## Computed band gap, effective hole mass and mean nearest-neighbour distance for crystals of space group P3m1

Let me start with what is in the table: 7 crystals of space group P3m1 and their band gap, effective hole mass and mean nearest-neighbour distance, each value from a VASP 6.6.1 calculation with PBE.

```
crystal,band gap (eV),hole mass (mₑ),mean nearest-neighbour distance (Å)
GdLuO3,3.2,0.899,2.26
Si2GePbO8,1.1,2.717,1.67
ScAl2BP4,0.8,0.503,2.25
Si5Ge7,0.5,0.095,2.42
AlGa2In3P6,0.5,0.224,2.45
AlGa3In2N6,0.5,0.401,1.98
CuAuI2,0.3,0.206,2.67
```

On the whole, band gap and effective hole mass go up together, in the sense that crystals whose band gap is larger mostly have a larger effective hole mass. Take GdLuO3 and Si2GePbO8, though. The band gap of GdLuO3 is larger, 3.2 eV to 1.1 eV, but its effective hole mass, at 0.899 mₑ, is smaller than the 2.717 mₑ of Si2GePbO8. Of all the crystals here, GdLuO3 gives the largest band gap, 3.2 eV, and CuAuI2 the smallest band gap, 0.3 eV.